Calculations with PBEsol in the unnamed code supplied the Young's modulus and transverse speed of sound shown for the 9 crystals of four elements in this table.

| crystal | Young's modulus (GPa) | transverse speed of sound (km/s) |
|---|---|---|
| Y3Sc2GaN6 (C2/m) | 270 | 4.38 |
| YScGa2O6 (R3) | 193 | 3.66 |
| ZrHf2Si3N8 (P1) | 190 | 3.32 |
| Al6SbAs4P (Cm) | 95 | 3.19 |
| Ti2NiPtGe2 (P-4m2) | 197 | 2.97 |
| GaInAsN (Pmc2_1) | 109 | 2.60 |
| AlGa2In3As6 (P31m) | 80 | 2.44 |
| ZnCu2PbS4 (I-42m) | 66 | 2.13 |
| Cu2HgSiSe4 (I-42m) | 67 | 1.99 |

There is a broad tendency for the transverse speed of sound to follow the Young's modulus, so that a higher Young's modulus mostly comes with a higher transverse speed of sound. Not every pair follows it, however. For Ti2NiPtGe2 the Young's modulus is 197 GPa and for ZrHf2Si3N8 it is 190 GPa, so Ti2NiPtGe2 has the higher Young's modulus, but its transverse speed of sound of 2.97 km/s is lower than the 3.32 km/s found for ZrHf2Si3N8.